Overview of density of states near the Fermi level and work function in films that contain boron

Below are the density of states near the Fermi level and work function of 18 films that contain boron. Every value was computed with LDA using Quantum ESPRESSO. The geometries used here come from an earlier relaxation with PBEsol.

| crystal | crystal structure | film | DOS within 0.2 eV of the Fermi level (states/eV per atom) | work function (eV) |
|---|---|---|---|---|
| AlB2(10-11) | – | 10 Å, Al at the surface | 0.1 | 4.513 |
| ZrB12(001) | Fm-3m | 11.1 Å | 0.2 | 5.477 |
| Mg2Al3B10(11-20) | – | 8 Å, Mg at the surface | 0.2 | 4.460 |
| Al3W2B10(11-20) | – | 8 Å, W at the surface | 0.2 | 5.529 |
| InB2N3(110) | – | 8 Å, In at the surface | 0.3 | 4.228 |
| RuB2(100) | – | 7 Å, Ru at the surface | 0.3 | 5.218 |
| Ti2BC(100) | P2_1/m | 13.1 Å | 0.3 | 3.498 |
| NiB(001) | Cmcm | 7.4 Å | 0.3 | 5.488 |
| Mn2Al3B10(11-20) | – | 8 Å, Mn at the surface | 0.4 | 5.772 |
| ScB2(10-11) | P6/mmm | 10.7 Å | 0.4 | 4.011 |
| Co2Ru3B10(100) | – | 7 Å, Co at the surface | 0.4 | 5.301 |
| AlBAsN(010) | Cm | 3.9 Å | 0.4 | 4.457 |
| LaNiBN(001) | P4/nmm | 22.1 Å | 0.5 | 2.530 |
| CrB2(10-11) | P6/mmm | 9.6 Å | 0.5 | 5.377 |
| ZrBeB(11-20) | – | 8 Å, Be at the surface | 0.5 | 4.029 |
| Zr5Be3Ga2B5(11-20) | – | 8 Å, Ga at the surface | 0.5 | 4.685 |
| CoNiB2(100) | Pmn2_1 | 8.9 Å | 0.6 | 5.590 |
| FeB(001) | Cmcm | 4.4 Å | 0.9 | 5.334 |

The work function is largest for Mn2Al3B10(11-20) and smallest for LaNiBN(001), at 5.772 eV and 2.530 eV respectively. Knowing the work function of a crystal in this table tells one little about its density of states near the Fermi level. The mean work function is 3.738 eV for the 3 crystals that contain nitrogen and 4.952 eV for all the others. CrB2(10-11) and FeB(001) have almost the same work function (5.377 eV and 5.334 eV), but their density of states near the Fermi level differs clearly: 0.5 states/eV per atom against 0.9 states/eV per atom.